The table lists band gap, ionisation energy and electron affinity for 10 films with (110) faces, all calculated with TPSS in VASP 6.6.1. All structures come from an earlier relaxation with PBE, a different method.

```
crystal          crystal structure                   film  band gap (eV)  ionisation energy (eV)  electron affinity (eV)
NbN(110)                    I4_1md                  6.2 Å            0.2                    2.80                   2.611
Pb2TeS(110)                 P4/mmm                 12.6 Å            0.7                    4.56                   3.818
RbAu(110)                CsCl type                 14.8 Å            0.8                    3.46                   2.688
SiC(110)               zinc blende       13.9 Å, H-capped            1.7                    5.10                   3.450
V2Cd2O7(110)                  C2/m                 16.6 Å            2.6                    7.15                   4.534
Cs2PtI2Br4(110)                  –  8 Å, I at the surface            1.1                    5.81                   4.667
SiS2(110)                    I-42d                  9.5 Å            2.6                    6.84                   4.233
Li3Sb(110)                   Fm-3m                 18.5 Å            1.0                    3.92                   2.931
AlP(110)               zinc blende                  7.8 Å            1.5                    5.85                   4.298
HgSe(110)              zinc blende                  6.6 Å            0.8                    5.37                   4.597
```

The ionisation energy and the band gap tend to rise together: a crystal whose ionisation energy is higher usually has a larger band gap. Against the trend, the band gap of Cs2PtI2Br4(110) (1.1 eV) is smaller than that of SiC(110) (1.7 eV), even though the ionisation energy of Cs2PtI2Br4(110) is higher, 5.81 eV against 5.10 eV.